**Crystals that contain strontium: effective electron mass and band gap**

Calculated effective electron mass and band gap for 7 crystals that contain strontium follow. Method: PBEsol, program: VASP. All structures were relaxed with PBE before these calculations. Atomic masses were taken from the formulas. They are not calculation output.

```
crystal	structure	mean atomic mass (u)	electron mass (mₑ)	band gap (eV)
SrPdF4	I4/mcm	45.01	1.8	1.0
BaSrTi2O6	P4/mmm	41.67	0.6	1.7
BaSr2Zr3O9	P-3m1	48.68	0.5	3.2
Ba2SrHf3O9	P4/mmm	69.45	0.5	3.5
CsSrI3	P1	120.25	0.3	3.5
Sr2ZrHfO6	P4/mbm	54.09	0.7	3.7
BaSrI2F2	Imma	86.12	0.3	4.1
```

- Of all entries, BaSrI2F2 shows the largest band gap (4.1 eV) and SrPdF4 the smallest (1.0 eV).
- As a rule, the band gap is larger in crystals whose mean atomic mass is higher.
- CsSrI3 and Sr2ZrHfO6 go against this tendency. CsSrI3 has the higher mean atomic mass (120.25 u against 54.09 u), yet its band gap is smaller: 3.5 eV against 3.7 eV.

Some of these crystals exist only on paper. The calculations do not show which of them can be made.